Listed below are 9 crystals of space group Pmm2. For each, the formation energy, maximum zone-centre phonon frequency without LO shift and minimum optical phonon frequency were obtained by calculation with MACE-MPA-0 in MACE.

```
crystal,formation energy (eV/atom),"max. phonon at Γ, no LO shift (cm⁻¹)",min. optical phonon at Γ (cm⁻¹)
NiCuAg4Sn2,0.038,159.85,34.9
Pd5Re3,0.022,197.97,58.3
AlAg6Pb,0.018,184.49,38.2
Fe5Ni4AgPt2,-0.021,241.50,77.2
AlInSbP,-0.231,360.06,66.2
Cu3Pd3Sn2,-0.272,192.07,72.5
Zr2TiWSi4,-0.412,342.93,44.9
MgZnHg2Te4,-0.427,242.97,23.6
ZrHfTi2Si4,-0.533,350.06,67.7
```

The formation energy ranges from −0.533 eV/atom for ZrHfTi2Si4 to 0.038 eV/atom for NiCuAg4Sn2. Crystals with a higher formation energy tend to have a lower maximum zone-centre phonon frequency without LO shift. Of AlInSbP and MgZnHg2Te4, it is AlInSbP that has the higher formation energy (−0.231 eV/atom, against −0.427 eV/atom for MgZnHg2Te4). Its maximum zone-centre phonon frequency without LO shift, however, is higher: 360.06 cm⁻¹ against 242.97 cm⁻¹.